For this sheet I ran PBE calculations in the unnamed code on 18 crystals of space group P4mm. The table gives the resulting elastic constant C33, minimum optical phonon frequency and mean nearest-neighbour distance.

| crystal | C33 (GPa) | min. optical phonon at Γ (cm⁻¹) | mean nearest-neighbour distance (Å) |
|---|---|---|---|
| In2Ag2IBr2Cl | 2.12 | 12 | 2.895 |
| Pb2BrClF2 | 28.18 | 26 | 2.762 |
| Hf2Si2PI | 37.85 | 70 | 2.685 |
| Hf2Si2PBr | 62.77 | 89 | 2.663 |
| TiSnPb2O6 | 64.01 | 22 | 2.061 |
| Sr2SnBiP2 | 92.55 | 26 | 2.708 |
| La2AsClF2 | 94.35 | 60 | 2.697 |
| HfAlCu2 | 160.06 | 118 | 2.614 |
| TaAlCu2 | 164.53 | 117 | 2.595 |
| TiZn2Ni2Au | 169.91 | 69 | 2.570 |
| Hf2Si2PCl | 176.90 | 91 | 2.638 |
| LiZnFe2As2 | 179.37 | 116 | 2.418 |
| Hf2Sn2PI | 188.44 | 54 | 2.885 |
| Al5NiPt2Ru2 | 311.34 | 61 | 2.573 |
| MoTeO6 | 316.41 | -107 | 1.861 |
| NbCrW2P2 | 345.44 | 93 | 2.531 |
| WTeO6 | 352.77 | -109 | 1.874 |
| Nb2CrWN2 | 510.64 | 124 | 2.119 |

Crystals with a higher elastic constant C33 mostly have a smaller mean nearest-neighbour distance. The tendency does not hold for Hf2Sn2PI and TiSnPb2O6: although the elastic constant C33 of Hf2Sn2PI (188.44 GPa) is higher than that of TiSnPb2O6 (64.01 GPa), the mean nearest-neighbour distance of Hf2Sn2PI (2.885 Å) is larger than that of TiSnPb2O6 (2.061 Å). In this table Nb2CrWN2 has the highest elastic constant C33, 510.64 GPa, and In2Ag2IBr2Cl the lowest, 2.12 GPa. For Hf2Si2PBr the elastic constant C33 is 62.77 GPa, for TiSnPb2O6 it is 64.01 GPa, nearly the same value. The mean nearest-neighbour distance, in contrast, is 2.663 Å for Hf2Si2PBr and 2.061 Å for TiSnPb2O6.

I read the negative value among the phonon frequencies as an imaginary frequency. Its presence means the structure is unstable in this form.